We calculated the distance to the site's neighbours and change in volume per atom of 15 arsenic-doped crystals with SevenNet-0+D3(BJ) in SevenNet, and the table collects the results.

| crystal | crystal structure | defect | mean distance to neighbours (Å) | change in volume (%) |
|---|---|---|---|---|
| GaIn3Se3S | P3m1 | As-doped, cell of 32 atoms | 2.60 | 1.4 |
| Ga4SeS3 | P3m1 | As-doped, cell of 32 atoms | 2.40 | 1.2 |
| MgS | rock salt | As-doped, cell of 54 atoms | 2.60 | 0.9 |
| ZrHfS4 | P-3m1 | As-doped, cell of 36 atoms | 2.68 | 0.6 |
| ZrHf2Se4S2 | Cm | As-doped, cell of 27 atoms | 2.69 | 0.6 |
| InSe | P6_3/mmc | As-doped, cell of 32 atoms | 2.61 | 0.6 |
| In2SeS | P-6m2 | As-doped, cell of 32 atoms | 2.60 | 0.4 |
| W3MoSe3S5 | P3m1 | As-doped, cell of 36 atoms | 2.54 | 0.4 |
| SiGe4Sn | P3m1 | As-doped, cell of 36 atoms | 2.50 | 0.3 |
| Mo4TeSe4S3 | Pm | As-doped, cell of 24 atoms | 2.54 | 0.2 |
| Sn2SeS3 | P3m1 | As-doped, cell of 24 atoms | 2.69 | 0.1 |
| Sb2TeSe2 | R3m | As-doped, cell of 35 atoms | 2.92 | -0.6 |
| WMoTe2S2 | P3m1 | As-doped, cell of 36 atoms | 2.54 | -0.6 |
| SbTe | P-3m1 | As-doped, cell of 48 atoms | 3.00 | -0.7 |
| MgCdTe2 | R3m | As-doped, +0.75% biaxial strain in the (0001) plane, cell of 28 atoms | 2.58 | -0.9 |

The largest distance to the site's neighbours belongs to As-doped SbTe, at 3.00 Å. The smallest belongs to As-doped Ga4SeS3, at 2.40 Å. The change in volume per atom and the distance to the site's neighbours vary here without a clear connection. The 10 crystals that contain sulfur have a mean distance to the site's neighbours of 2.59 Å, the others one of 2.72 Å.